The table below lists the volume per atom, density and Poisson's ratio of 17 crystals that contain oxygen. All values were calculated with PBE in Quantum ESPRESSO. Volumes calculated with PBE are usually a little larger than measured volumes. The densities are correspondingly slightly too low.

| crystal | volume per atom (Å³) | density (g/cm³) | Poisson's ratio |
|---|---|---|---|
| AlInO3 (R3c) | 10.5 | 6.0 | 0.2624 |
| TaCuO3 (R-3c) | 11.3 | 8.6 | 0.3640 |
| TiSnO4 (P-42_1m) | 11.6 | 5.5 | 0.2862 |
| MgO (zinc blende) | 12.3 | 2.7 | 0.3182 |
| NaNbO3 (R3c) | 12.3 | 4.4 | 0.3173 |
| Ba2NbAlO6 (Fm-3m) | 13.0 | 6.3 | 0.2553 |
| KNbO3 (cubic perovskite) | 13.0 | 4.6 | 0.2323 |
| BaTiO3 (cubic perovskite) | 13.1 | 5.9 | 0.2327 |
| BaSrLiReO6 (F-43m) | 13.1 | 6.5 | 0.2802 |
| Cd4SiSnO8 (F-43m) | 13.3 | 6.5 | 0.3782 |
| LaScAlBiO6 (R3) | 13.4 | 6.4 | 0.3166 |
| La2AlBiO6 (R-3) | 14.2 | 7.1 | 0.3357 |
| Ba2TiPbO6 (P4mm) | 14.9 | 7.0 | 0.2434 |
| BaZrO3 (cubic perovskite) | 15.1 | 6.1 | 0.2458 |
| AlInO3 (Cc) | 15.4 | 4.1 | 0.3030 |
| CaPbO2 (Pmma) | 16.8 | 6.9 | 0.2948 |
| BaO (rock salt) | 21.8 | 5.8 | 0.2833 |

- The highest Poisson's ratio in the table belongs to Cd4SiSnO8, with 0.3782, and the lowest Poisson's ratio to KNbO3, with 0.2323.
- In this table, the density and the Poisson's ratio show no clear relation to each other.
- The 6 crystals that contain barium have a mean Poisson's ratio of 0.2568, compared with 0.3099 for the remaining crystals.